Exercise: maximum gap near the Fermi level and defect formation energy of point defects in crystals that contain antimony

This exercise uses calculated data for 14 point defects in crystals that contain antimony. The table gives maximum gap near the Fermi level and defect formation energy, obtained with PBE+D3(BJ) in VASP 6.6.1.

\begin{tabular}{lrrrr}
\hline
crystal & crystal structure & defect & max. gap near the Fermi level (eV) & defect formation energy (eV) \\
\hline
Bi2Sb2Te3Se3 & R3m & Sb-on-Bi antisite (next to 3 Se and 3 Te), cell of 30 atoms & 0.2 & 0.3 \\
Sb4Te3Se3 & P2/m & Te vacancy (3-fold site), cell of 29 atoms & 0.2 & 1.5 \\
Bi3SbTe4Se2 & R3m & Se vacancy (site 1 of 2), cell of 29 atoms & 0.3 & 1.7 \\
BiSb3Te4Se2 & R3m & Te vacancy (site 4 of 4), cell of 29 atoms & 0.3 & 1.7 \\
Sb4Te5S & P1 & S-on-Te antisite (site 4 of 5), cell of 30 atoms & 0.3 & -0.2 \\
BiSb3Te6 & R3m & Sb vacancy (site 2 of 3), cell of 29 atoms & 0.3 & 1.7 \\
BiSbTeSe2 & R3m & Bi-on-Sb antisite, cell of 35 atoms & 0.4 & -0.3 \\
Sb4Te3S3 & P1 & S-on-Sb antisite (next to 2 S and 4 Te), cell of 40 atoms & 0.4 & 1.1 \\
BiSb3Te3S3 & Cm & Li interstitial, cell of 31 atoms & 0.4 & -0.9 \\
BiSbS3 & P2\_1/m & S-on-Sb antisite, cell of 30 atoms & 0.6 & 1.4 \\
SbSeI & Pnma & F interstitial, cell of 25 atoms & 0.7 & -1.4 \\
AgSbBr4 & P2/m & O interstitial, cell of 25 atoms & 1.1 & -0.3 \\
SbSI & Pnma & S interstitial, cell of 25 atoms & 1.1 & 1.2 \\
SbOF & Pnma & F vacancy, cell of 23 atoms & 1.3 & 4.4 \\
\hline
\end{tabular}

Now we compare the maximum gap near the Fermi level with the defect formation energy. In this table, no clear relation between them can be seen.

Two conventions apply. The defects are neutral. Their energies are for atoms exchanged with the pure elements.